# Results for point defects in crystals that contain lanthanum: change in volume per atom, distance to the site's neighbours and density of states near the Fermi level

This entry gives the calculated change in volume per atom, distance to the site's neighbours and density of states near the Fermi level for 15 point defects in crystals that contain lanthanum, obtained with PBE in the unnamed plane-wave code.

| crystal | crystal structure | defect | change in volume (%) | mean distance to neighbours (Å) | DOS within 0.4 eV of the Fermi level (states/eV per atom) |
|---|---|---|---|---|---|
| LaY | P3m1 | 7.14% K | 1.5 | 3.80 | 1.6 |
| La7Ni3 | P6_3mc | 8.33% Pd | 0.7 | 3.02 | 1.2 |
| LaZn | CsCl type | Gd-doped, cell of 32 atoms | -0.7 | 3.20 | 1.0 |
| LaHg2 | P6/mmm | Sr-doped, −3% biaxial strain in the (0001) plane, cell of 36 atoms | 1.1 | 3.55 | 0.8 |
| LaNi2 | cubic Laves | Zn-doped, cell of 24 atoms | 1.5 | 2.61 | 0.7 |
| La6In2CO | P4/mmm | 8.33% Ba | 1.8 | 2.81 | 0.7 |
| La2FeCoSi2 | P-4m2 | Ge-doped, cell of 24 atoms | 0.4 | 2.41 | 0.7 |
| LaMn2Si2 | I4/mmm | As-doped, cell of 25 atoms | 0.3 | 2.42 | 0.7 |
| LaNbInC | P6_3mc | 25% Al | -1.6 | 3.38 | 0.7 |
| La3Ga2In3Tl | P3 | Ge-doped, cell of 27 atoms | -0.2 | 3.18 | 0.6 |
| LaCrSb3 | Pbcm | 25% V | 0.2 | 2.83 | 0.6 |
| LaNiC2 | Amm2 | B-doped, cell of 32 atoms | 0.4 | 1.46 | 0.4 |
| Sr3LaSi8 | R32 | As-doped, cell of 24 atoms | 1.3 | 2.57 | 0.3 |
| LaZnSbS | P4/nmm | Sr-doped, cell of 32 atoms | 1.0 | 2.89 | 0.2 |
| LaAs | rock salt | 3.7% Ca | -0.1 | 3.11 | 0.2 |

The change in volume per atom ranges from -1.6 % for LaNbInC with 25% Al to 1.8 % for La6In2CO with 8.33% Ba. No clear pattern connects the changes in volume per atom in this table with the distances to the site's neighbours.